### A survey of crystals of space group P4/nmm by calculated mean nearest-neighbour distance, formation energy and density

The table below collects the calculated mean nearest-neighbour distance, formation energy and density of 19 crystals of space group P4/nmm, obtained with PBEsol in VASP 6.6.1. The mean atomic mass in the table is not a result of the calculations but follows from the formula.

| crystal | mean nearest-neighbour distance (Å) | formation energy (eV/atom) | mean atomic mass (u) | density (g/cm³) |
|---|---|---|---|---|
| NaAlPb | 3.0221 | -0.04 | 85.7 | 5.45 |
| Pb2SeS | 2.9562 | -0.54 | 131.4 | 8.05 |
| RbCdP | 2.9452 | -0.34 | 76.3 | 4.74 |
| CaTa2Pb2 | 2.9374 | 0.62 | 163.3 | 11.08 |
| ZrPdPb2 | 2.9237 | -0.30 | 153.0 | 11.58 |
| BaBrF | 2.8985 | -3.23 | 78.7 | 5.26 |
| Nb2Pd | 2.7297 | -0.23 | 97.4 | 9.77 |
| GaIrRe6 | 2.6707 | 0.08 | 172.4 | 19.76 |
| InNiPd | 2.6500 | -0.21 | 93.3 | 9.91 |
| LiAl2Ag2 | 2.6475 | 0.00 | 55.3 | 4.97 |
| Sb2PBrO | 2.5670 | -0.62 | 74.1 | 5.66 |
| NaFeAs | 2.5260 | -0.30 | 51.3 | 4.99 |
| Li2CeP2 | 2.4956 | -0.86 | 43.2 | 4.35 |
| CoNi | 2.4417 | 0.00 | 58.8 | 9.43 |
| NiRuGe | 2.3967 | -0.14 | 77.5 | 10.01 |
| NiRuSi4 | 2.3681 | -0.42 | 45.4 | 5.43 |
| LaFeAsO | 2.3254 | -1.88 | 71.4 | 7.11 |
| MgGaN | 1.9522 | -0.57 | 36.0 | 4.80 |
| Na2InH4O4F | 1.3660 | -1.51 | 20.7 | 2.75 |

Between Na2InH4O4F and NaAlPb lies the full spread in mean nearest-neighbour distance, from 1.3660 Å to 3.0221 Å. Crystals with a larger mean nearest-neighbour distance mostly have a higher mean atomic mass as well. Against this tendency, NaAlPb has a larger mean nearest-neighbour distance than GaIrRe6 (3.0221 Å against 2.6707 Å) but a lower mean atomic mass (85.7 u against 172.4 u). RbCdP and CaTa2Pb2 have nearly the same mean nearest-neighbour distance (2.9452 Å and 2.9374 Å) but clearly different mean atomic masses (76.3 u and 163.3 u).